Computed densities of states near the Fermi level for a set of crystals that contain lithium

For 7 crystals that contain lithium, the densities of states near the Fermi level were calculated with WC. The program used was GPAW. The table below shows the results. The crystal structures were relaxed beforehand with a different method, r2SCAN. The mean atomic mass follows from the chemical formula alone, so it is not a calculated result.

\begin{tabular}{lrr}
\hline
crystal & mean atomic mass (u) & DOS within 0.2 eV of the Fermi level (states/eV per atom) \\
\hline
Li2GaAu (F-43m) & 70 & 0.282 \\
LiPd2Ge (Heusler) & 73 & 0.453 \\
Li4NiHg2Sn (R3m) & 76 & 0.338 \\
Li5MoAs2N (P4/mmm) & 33 & 0.423 \\
LiSc2Ga2 (P4/mbm) & 47 & 0.752 \\
Li2AgBi (F-43m) & 83 & 0.066 \\
Li5ZrAs2N (P4/mmm) & 32 & 0.103 \\
\hline
\end{tabular}

The density of states near the Fermi level does not follow the mean atomic mass in any clear way for these crystals. The density of states near the Fermi level is highest for LiSc2Ga2, at 0.752 states/eV per atom, and lowest for Li2AgBi, at 0.066 states/eV per atom.